### Table of density of states near the Fermi level and substitution energy for point defects in crystals that contain tantalum

The following 10 point defects in crystals that contain tantalum were calculated with PBE in VASP 6.6.1, and the table gives their density of states near the Fermi level and substitution energy.

| crystal | crystal structure | defect | DOS within 0.4 eV of the Fermi level (states/eV per atom) | substitution energy (eV) |
|---|---|---|---|---|
| HfTa3C4 | R-3m | P-doped, +3% biaxial strain in the (111) plane, cell of 32 atoms | 0.32 | 1.09 |
| TiTaAl2 | P2/m | Cd-doped, cell of 36 atoms | 0.89 | 0.93 |
| Ti6TaVC4 | Cm | W-doped, cell of 24 atoms | 0.71 | 0.91 |
| TaSiC2 | P6_3mc | P-doped, cell of 48 atoms | 0.29 | 0.58 |
| Ta | bcc | Ti-doped, cell of 32 atoms | 1.34 | 0.15 |
| TaC | rock salt | B-doped, cell of 32 atoms | 0.33 | 0.13 |
| ScTaB4 | Pmmm | Zr-doped, cell of 24 atoms | 0.15 | 0.12 |
| Ta2Si3C5 | R3m | P-doped, cell of 30 atoms | 0.23 | -0.56 |
| Ta3Nb2C5 | R-3m | Zr-doped, cell of 40 atoms | 0.33 | -0.74 |
| TaAl3 | Cu3Au type | Fe-doped, cell of 32 atoms | 0.58 | -0.79 |

The density of states near the Fermi level and the substitution energy show no consistent trend with respect to each other here. The 6 crystals that contain carbon have a mean density of states near the Fermi level of 0.37 states/eV per atom. For the others the mean is 0.74 states/eV per atom. The highest density of states near the Fermi level in the table belongs to Ti-doped Ta (1.34 states/eV per atom), the lowest to Zr-doped ScTaB4 (0.15 states/eV per atom). All defects are treated as neutral, with energies for atoms exchanged with the pure elements.